Results for point defects in crystals that contain carbon: maximum gap near the Fermi level, change in volume per atom and distance to the site's neighbours

We calculated the maximum gap near the Fermi level, change in volume per atom and distance to the site's neighbours of 8 point defects in crystals that contain carbon with PBE, using VASP 6.6.1, and collect the results here.

| crystal | crystal structure | defect | max. gap near the Fermi level (eV) | change in volume (%) | mean distance to neighbours (Å) |
|---|---|---|---|---|---|
| TiSiC2 | P6_3mc | 12.5% Bi | 1.05 | 2.51 | 2.240 |
| CaH2CClO3 | C2/m | Br-doped, cell of 32 atoms | 3.42 | 1.38 | 2.210 |
| ZrSiC2 | P6_3mc | Bi-doped, cell of 32 atoms | 0.26 | 1.25 | 2.273 |
| Si3SnC4 | R3m | Bi-doped, cell of 32 atoms | 0.49 | 1.13 | 2.216 |
| Cs4PdPtC4 | P-3m1 | Ag-doped, cell of 40 atoms | 1.27 | 0.91 | 2.029 |
| CsY2AsC | P4mm | 25% Ca, +1% biaxial strain in the (001) plane | 0.61 | 0.00 | 2.576 |
| SiC | R3m | 4.76% N | 1.56 | -0.57 | 1.913 |
| HfC | P6_3mc | 6.25% N | 0.77 | -0.58 | 2.156 |

Of all the crystals listed, CsY2AsC with 25% Ca has the largest distance to the site's neighbours (2.576 Å) and SiC with 4.76% N the smallest (1.913 Å). As a rule, the distance to the site's neighbours is smaller where the maximum gap near the Fermi level is larger, with some exceptions. Compare Br-doped CaH2CClO3 and Ag-doped Cs4PdPtC4. The maximum gap near the Fermi level is larger for Br-doped CaH2CClO3 (3.42 eV against 1.27 eV), but the distance to the site's neighbours of Br-doped CaH2CClO3 is larger (2.210 Å against 2.029 Å), contrary to the trend.